**Notes on films with (001) faces: density of states near the Fermi level and work function**

We consider 15 films with (001) faces. Their density of states near the Fermi level and work function were computed in GPAW at the WC level and are listed below. Each structure had first been relaxed with a different method, r2SCAN.

| crystal | crystal structure | film | DOS within 0.2 eV of the Fermi level (states/eV per atom) | work function (eV) |
|---|---|---|---|---|
| VC(001) | rock salt | 4.1 Å | 0.495 | 4.01 |
| ZrSi(001) | Pnma | 7.9 Å | 0.904 | 3.93 |
| TaAg(001) | P4/nmm | 12.1 Å | 1.278 | 4.66 |
| GeC(001) | rock salt | 15.2 Å | 0.399 | 4.55 |
| RhGe(001) | Pnma | 12.9 Å | 0.473 | 4.55 |
| VO2(001) | P4_2/mnm | 7.0 Å | 0.495 | 4.35 |
| MnAl12(001) | Im-3 | 11.1 Å | 0.405 | 4.01 |
| PdF2(001) | rutile | 8.7 Å | 0.806 | 5.43 |
| TiCu2(001) | Cmcm | 10.9 Å | 0.702 | 4.53 |
| Ti2Cu(001) | I4/mmm | 21.2 Å | 1.185 | 4.02 |
| Ti2AlCu(001) | P2_1/m | 22.5 Å | 1.082 | 4.21 |
| AlMoB(001) | Cmcm | 4.6 Å | 0.675 | 4.38 |
| YAs(001) | rock salt | 11.5 Å | 0.087 | 4.03 |
| ZrC(001) | rock salt | 14.0 Å | 0.166 | 4.06 |
| Mo(001) | bcc | 11.0 Å | 0.963 | 3.96 |

The work function spans a range from 3.93 eV for ZrSi(001) to 5.43 eV for PdF2(001). Here the density of states near the Fermi level does not follow the work function in any clear way. The crystals VC(001) and Ti2Cu(001) have almost equal work function (4.01 eV and 4.02 eV). Yet their density of states near the Fermi level is clearly different (0.495 states/eV per atom and 1.185 states/eV per atom).